The table lists the calculated bulk modulus and volume per atom of 9 crystals of space group Pm, obtained at the MACE-MPA-0 level with MACE.

```
crystal       bulk modulus (GPa)  volume per atom (Å³)
Al2InBSb2AsP               64.43                 24.16
CoPd6PtSi8                157.28                 14.39
Ni8Si7Ge                  161.00                 12.27
In4SbAs2P                  49.99                 30.43
Ni3Ag3Sn2                  78.22                 16.27
Zr4PtSi3                  136.92                 18.34
Y2Ti4AgAuO12              126.65                 12.20
MgZnCd2Se4                 44.22                 27.81
Ni3PtSi2Ge2               144.73                 13.71
```

The bulk modulus and the volume per atom tended to move in opposite directions in this table. A counterexample came from CoPd6PtSi8 and Y2Ti4AgAuO12: with 157.28 GPa the bulk modulus of CoPd6PtSi8 was higher than the 126.65 GPa of Y2Ti4AgAuO12, but its volume per atom of 14.39 Å³ was larger than 12.20 Å³. No crystal in the table exceeded the volume per atom of In4SbAs2P, which came to 30.43 Å³, and none fell below the 12.20 Å³ of Y2Ti4AgAuO12.